Crystals that contain carbon compared by densities

For 11 crystals that contain carbon, the densities were calculated with LDA, using CP2K. The results are collected in the table that follows. Mean atomic masses follow from the chemical formulas and are therefore not computed quantities.

| crystal | structure | mean atomic mass (u) | density (g/cm³) |
|---|---|---|---|
| SiC | Cm | 20 | 3.27 |
| Si2C | I4/mmm | 23 | 2.42 |
| Si3C | P-4m2 | 24 | 2.81 |
| Si3GeC4 | Pmm2 | 26 | 3.93 |
| Si9C | I-4m2 | 26 | 2.53 |
| Si5GeC2 | I-42m | 30 | 3.43 |
| MgAg2C2O6 | R-3 | 33 | 5.13 |
| YAlCO | P6_3mc | 36 | 4.66 |
| Si3GeSnC3 | P3m1 | 39 | 4.76 |
| SnC | P3m1 | 65 | 7.13 |
| In2CS | R3m | 68 | 5.65 |

The spread in density is bounded by Si2C, at 2.42 g/cm³, and SnC, at 7.13 g/cm³. As a rule, though not without exceptions, the density rises with the mean atomic mass.

The tendency does not hold everywhere. For Si9C, the mean atomic mass is 26 u, above the 20 u of SiC, but the density of Si9C, 2.53 g/cm³, is lower than that of SiC, 3.27 g/cm³. With a volume per atom of 17.4 Å³, against 10.2 Å³ for SiC, the atoms of Si9C are spread out enough to make it the less dense of the two, even though they are heavier. Averaged over the 7 crystals that contain silicon, the density is 3.31 g/cm³. For the remainder, the average is 5.64 g/cm³. The calculations with LDA generally produce slightly too small a volume, and the densities come out correspondingly high.